**Table of density and volume per atom for crystals of space group P-4m2**

The density and volume per atom of 7 crystals of space group P-4m2 were calculated with optB88-vdW in VASP and are tabulated below. Mean atomic mass is fixed by the formula and needs no calculation.

```
crystal,density (g/cm³),mean atomic mass (u),volume per atom (Å³)
MgCdTe2,4.666,98.0,34.87
SiSn3,4.966,96.1,32.12
GaAlSb2,4.712,85.1,29.97
LiGaTe2,4.600,83.0,29.95
LiGaSe2,4.160,58.7,23.41
Ge3C,5.324,57.5,17.93
GePbC2,8.249,76.0,15.29
```

In most cases the mean atomic mass is higher where the volume per atom is larger. LiGaSe2 departs from this: its volume per atom is larger than that of GePbC2 (23.41 Å³ against 15.29 Å³), yet its mean atomic mass is lower (58.7 u against 76.0 u).